Calculated maximum gap near the Fermi level and substitution energy of point defects in crystals that contain sulfur

The maximum gap near the Fermi level and substitution energy listed here for 8 point defects in crystals that contain sulfur are calculated values (PBE+D3(BJ), ABINIT).

```
crystal    crystal structure                      defect  max. gap near the Fermi level (eV)  substitution energy (eV)
GaIn3S4                 P3m1  Pb-doped, cell of 32 atoms                               0.232                     1.462
Al2SeS                 P-6m2   P-doped, cell of 72 atoms                               0.792                     1.800
In2SeS                   R3m  Te-doped, cell of 28 atoms                               0.486                     0.561
Sn4SeS7                 P3m1  As-doped, cell of 36 atoms                               0.437                     1.984
BiSbS2I2              Pmc2_1  Pb-doped, cell of 24 atoms                               1.570                     0.574
In4TeSe2S               P3m1  Zn-doped, cell of 32 atoms                               0.202                     0.550
Sb4Se3S3                  Pm  Te-doped, cell of 40 atoms                               0.855                     0.449
Sb2Te2S                  R3m  Bi-doped, cell of 35 atoms                               0.483                     1.058
```

The substitution energy is highest for As-doped Sn4SeS7 (1.984 eV) and lowest for Te-doped Sb4Se3S3 (0.449 eV). No consistent trend links maximum gap near the Fermi level and substitution energy in these data.

All defects are neutral. Defect energies refer to exchange of atoms with the pure elements.